## Calculated mean nearest-neighbour distance, density and maximum zone-centre phonon frequency without LO shift of crystals that contain titanium

We look at 11 crystals that contain titanium. The table gives their mean nearest-neighbour distance, density and maximum zone-centre phonon frequency without LO shift. The values were calculated in Quantum ESPRESSO 7.5 with LDA. The mean atomic mass does not come from the calculations. It is found from the formula alone.

```
crystal          structure  mean nearest-neighbour distance (Å)  density (g/cm³)  max. phonon at Γ, no LO shift (cm⁻¹)  mean atomic mass (u)
TiNiGe        half-Heusler                                2.398            7.005                                 296.3                    60
TiO2                 Fd-3m                                1.793            1.867                                1014.6                    27
TiInAg2            Heusler                                2.800            9.300                                 186.9                    95
HfTiO4               I-4m2                                1.962            6.518                                 702.6                    48
CaTiO3    cubic perovskite                                2.058            4.111                                 619.5                    27
TiTaRu2            Heusler                                2.660           12.343                                 220.2                   108
TiMnIrGe             F-43m                                2.552           11.931                                 252.3                    92
BaTiS3                 R3m                                2.488            4.428                                 351.3                    56
HfTi2C3             I4/mmm                                2.122            8.145                                 691.0                    52
TiNbRu2            Heusler                                2.661            9.816                                 217.4                    86
TiAlN2              P4/mmm                                2.047            4.891                                 616.2                    26
```

- Crystals with a higher maximum zone-centre phonon frequency without LO shift mostly have a smaller mean nearest-neighbour distance.
- Compare HfTi2C3 and TiAlN2. The maximum zone-centre phonon frequency without LO shift is higher for HfTi2C3, 691.0 cm⁻¹ against 616.2 cm⁻¹. Still, the mean nearest-neighbour distance of HfTi2C3 is larger, 2.122 Å against 2.047 Å.
- The mean nearest-neighbour distance ranges from 1.793 Å for TiO2 to 2.800 Å for TiInAg2.